### Calculated volume per atom, formation energy and density of crystals that contain tantalum

This table gives calculated volume per atom, formation energy and density for 17 crystals that contain tantalum. The method is PBEsol, and the program is VASP 6.6.1. The column of mean atomic masses is derived from the formulas rather than computed.

```
crystal             mean atomic mass (u)  volume per atom (Å³)  formation energy (eV/atom)  density (g/cm³)
Zr2Ta (P3m1)                         121                 20.40                      0.1324              9.9
Ta4Co7Ag (C2/m)                      104                 12.79                     -0.0738             13.5
Ti2TaAl2W3 (C2)                      110                 15.70                     -0.1295             11.7
ZrTaNbGa9 (Cm)                        83                 15.84                     -0.3810              8.7
Ti2TaNbSi8 (C222)                     50                 14.08                     -0.6469              5.8
TaNb3C4 (Pm-3m)                       63                 10.99                     -0.6535              9.6
TiTa5C3N3 (Imm2)                      86                 11.55                     -0.7935             12.4
ScTaP2 (P-6m2)                        72                 16.71                     -1.0821              7.2
Ta3NbN4 (C2/m)                        86                 10.45                     -1.2981             13.7
La3Y3TaNbSe14 (P1)                    94                 25.37                     -1.4809              6.1
TiTaN2 (P-6)                          64                 10.70                     -1.5069             10.0
HfTaN2 (P4/mmm)                       97                 10.88                     -1.5221             14.8
Hf3Ti2TaN6 (C2/m)                     75                 10.59                     -1.8099             11.7
Ta2FeBiO8 (Cm)                        63                 12.69                     -2.2236              8.2
Na2Ta3MnO8 (R3m)                      55                 12.39                     -2.2766              7.4
TaNb2VO10 (Cm)                        41                 13.17                     -2.6482              5.2
ZrHfTa2O8 (I-4)                       63                 10.78                     -2.9903              9.8
```

Crystals with a higher density mostly have a higher mean atomic mass as well. TiTaN2 and La3Y3TaNbSe14 go against the tendency. With 10.0 g/cm³ against 6.1 g/cm³, the density of TiTaN2 is higher, while its mean atomic mass, 64 u, is lower than that of La3Y3TaNbSe14, 94 u. Although La3Y3TaNbSe14 has the heavier atoms, it is the less dense of the two. Its atoms take up more room, 25.37 Å³ against 10.70 Å³ for TiTaN2, and that is the reason. Another exception: Ta3NbN4 has a higher density than Zr2Ta (13.7 g/cm³ against 9.9 g/cm³), yet its mean atomic mass is lower, 86 u compared with 121 u. For Zr2Ta the mean atomic mass is larger than for Ta3NbN4, but the volume per atom is larger still, 20.40 Å³ against 10.45 Å³. Density being mean atomic mass over volume per atom, Zr2Ta ends up the less dense crystal. Nearly the same density does not mean the same mean atomic mass, as Zr2Ta (9.9 g/cm³, 121 u) and TiTaN2 (10.0 g/cm³, 64 u) show.